**Calculated effective electron masses for crystals that contain germanium**

None of the numbers in this table were measured. They are the effective electron masses of 18 crystals that contain germanium, computed with LAK in VASP. The crystal structures used here had been relaxed beforehand with a different method, PBEsol. The mean atomic mass in the table is not a result of the calculations. It follows directly from the chemical formula.

| crystal | structure | electron mass (mₑ) | mean atomic mass (u) |
|---|---|---|---|
| GeCO4 | Cc | 0.58 | 24.77 |
| Si2GeO6 | C2 | 0.49 | 24.98 |
| Si3Ge3N8 | P-6 | 0.36 | 29.59 |
| Ti4GeSnO12 | C2 | 1.39 | 31.93 |
| Ge2SiN4 | Cc | 0.31 | 32.77 |
| Mg2GeSnO6 | R3 | 0.34 | 33.59 |
| HfSi3Ge2N8 | Pm | 0.45 | 37.15 |
| ZrGeO4 | P-4m2 | 0.31 | 37.98 |
| Ge3N4 | P6_3/m | 0.26 | 39.13 |
| In4Si2GeSnO14 | Cm | 0.32 | 42.31 |
| InAgGe2O6 | R-3 | 0.32 | 46.39 |
| ZrGePbO6 | P2 | 1.40 | 51.89 |
| Si3GePb2C6 | P31m | 0.45 | 53.61 |
| Hf3SiGe2N8 | Pm | 0.48 | 58.63 |
| HfGePbO6 | P2 | 1.00 | 61.59 |
| WGePbO6 | P2 | 1.25 | 62.18 |
| Hf2GeN4 | P2_1/m | 0.47 | 69.38 |
| Sc2GeTe4 | I-4m2 | 0.43 | 96.13 |

No crystal here exceeds ZrGePbO6 in effective electron mass, which reaches 1.40 mₑ, and none falls below Ge3N4, at 0.26 mₑ. Among these crystals, no consistent link between the mean atomic mass and the effective electron mass stands out. Of the crystals in the table, 4 contain lead. Their mean effective electron mass is 1.02 mₑ, against 0.46 mₑ for the others.